The table lists the degree of spin polarisation near the Fermi level, maximum atomic spin moment and density of states near the Fermi level of 7 crystals of three elements, which I calculated with LDA (VWN) in FLEUR. The calculations start from structures previously relaxed with LDA.

```
crystal    structure  degree of spin polarisation (%)  max. spin moment of an atom (μB)  DOS within 0.2 eV of the Fermi level (states/eV per atom)
NbCrN2          R-3m                                9                               1.7                                                      0.496
MnCdTe2        P-3m1                               12                               3.8                                                      0.687
NiAu2Pt        P-6m2                               48                               0.4                                                      0.976
Co3Ni3Pt2      P-4m2                               54                               1.7                                                      1.284
Mn2AuPd      Heusler                               54                               3.7                                                      0.694
CoNi2Pd3        C2/m                               72                               1.9                                                      1.290
SmGa2Pd2      I4/mmm                               79                               5.6                                                      2.366
```

SmGa2Pd2 has the highest degree of spin polarisation near the Fermi level in the table (79 %), and NbCrN2 has the lowest degree of spin polarisation near the Fermi level (9 %). Crystals with a higher density of states near the Fermi level mostly have a higher degree of spin polarisation near the Fermi level as well. This does not hold for NiAu2Pt and Mn2AuPd. With 0.976 states/eV per atom against 0.694 states/eV per atom, NiAu2Pt has the higher density of states near the Fermi level, yet its degree of spin polarisation near the Fermi level is lower: 48 % against 54 %. Averaged over the 3 crystals that contain palladium, the degree of spin polarisation near the Fermi level is 68 %, against 31 % for the rest. For MnCdTe2 the density of states near the Fermi level is 0.687 states/eV per atom and the degree of spin polarisation near the Fermi level 12 %. For Mn2AuPd the density of states near the Fermi level is similar at 0.694 states/eV per atom, but the degree of spin polarisation near the Fermi level is clearly different at 54 %.